## Outward shift of the neighbours and defect formation energy across arsenic vacancies

I ran PET-OMat-S calculations in UPET for 8 arsenic vacancies. The table gives their outward shift of the neighbours and defect formation energy.

```
crystal      crystal structure                                                                                       defect  mean outward shift of neighbours (Å)  defect formation energy (eV)
Al3SbAs2                  Imm2                                                                 As vacancy, cell of 29 atoms                                  −0.2                          3.69
GaAlAs2                   P3m1                                                   As vacancy (site 5 of 6), cell of 47 atoms                                  −0.2                          3.68
Al2Ga5As7                  R3m                                                   As vacancy (site 2 of 7), cell of 41 atoms                                  −0.1                          3.02
Al2Ga2InAs5                R3m                                                  As vacancy (next to 4 Ga), cell of 29 atoms                                  −0.2                          2.96
AlGa2As3                  Imm2  As vacancy (next to 1 Al and 3 Ga), −1% biaxial strain in the (001) plane, cell of 29 atoms                                  −0.2                          2.94
In2AsP                      Pm                                                   As vacancy (site 1 of 3), cell of 23 atoms                                  −0.1                          2.14
In5Sb2As2P                  Cm                                                   As vacancy (site 2 of 2), cell of 29 atoms                                  −0.2                          2.01
GaInAs2                    R3m                                                  As vacancy (next to 4 In), cell of 31 atoms                                  −0.2                          1.96
```

I see no clear relation between outward shift of the neighbours and defect formation energy in this table. The defect formation energy of the As vacancy in Al3SbAs2 is the highest here, 3.69 eV. The defect formation energy of the As vacancy in GaInAs2 is the lowest, 1.96 eV. These are neutral defects. The energies are given for atoms exchanged with the pure elements.